The table lists the calculated minimum direct gaps of 7 crystals of space group Amm2, obtained at the PBE0 level with VASP. The calculations started from structures that had already been relaxed with r2SCAN. The column of mean atomic masses derived from the formulas, not from the calculations.

| crystal | minimum direct gap (eV) | mean atomic mass (u) |
|---|---|---|
| HfTiPb2O6 | 4.5 | 74 |
| Ta2NbTl3B2O12 | 3.9 | 64 |
| Ba2SrTi3O9 | 4.6 | 43 |
| K3Ta2NbB2O12 | 4.7 | 39 |
| KScSn2O6 | 4.6 | 42 |
| BaCaHf2O6 | 6.4 | 63 |
| TiGeO3 | 4.1 | 34 |

No clear link between the minimum direct gap and the mean atomic mass emerged from these values. Among these crystals, BaCaHf2O6 had the largest minimum direct gap, at 6.4 eV, and Ta2NbTl3B2O12 the smallest, at 3.9 eV. It should be kept in mind that such calculations could not settle whether all of these crystals were makeable, as some existed only on paper.